**Crystals of space group I4/mcm: mean nearest-neighbour distance and density**

For 12 crystals of space group I4/mcm, the table lists mean nearest-neighbour distance and density as calculated at the PBEsol level in Quantum ESPRESSO. Unlike the other columns, the mean atomic mass is fixed by the formula.

```
crystal  mean nearest-neighbour distance (Å)  density (g/cm³)  mean atomic mass (u)
KAlTe2                                2.8478             4.31                 80.32
Sc2Fe                                 2.6683             4.53                 48.59
NaAlTe2                               2.8306             4.54                 76.29
AlInTe2                               2.8179             5.72                 99.25
Ba3AlO5                               2.1842             5.77                 57.66
SrNbO3                                2.1459             5.88                 45.70
PbS2                                  2.4038             6.55                 90.44
ZnSnO3                                2.0614             6.55                 46.42
InTe                                  2.9979             6.62                121.21
InTlSe2                               2.8133             7.32                119.29
PdGe2                                 2.6034             8.46                 83.89
RhPb2                                 2.8829            13.28                172.44
```

On the whole, the mean nearest-neighbour distance rises with the mean atomic mass, though not for every pair. PbS2 and NaAlTe2 go against this: PbS2 has the higher mean atomic mass of the two (90.44 u against 76.29 u), yet its mean nearest-neighbour distance is smaller (2.4038 Å against 2.8306 Å). InTlSe2 and KAlTe2 likewise go against the tendency. Although InTlSe2 has the higher mean atomic mass of the two, at 119.29 u versus 80.32 u for KAlTe2, its mean nearest-neighbour distance of 2.8133 Å is smaller than that of KAlTe2, which is 2.8478 Å. At the top end of mean nearest-neighbour distance is InTe with 2.9979 Å. At the bottom end is ZnSnO3 with 2.0614 Å.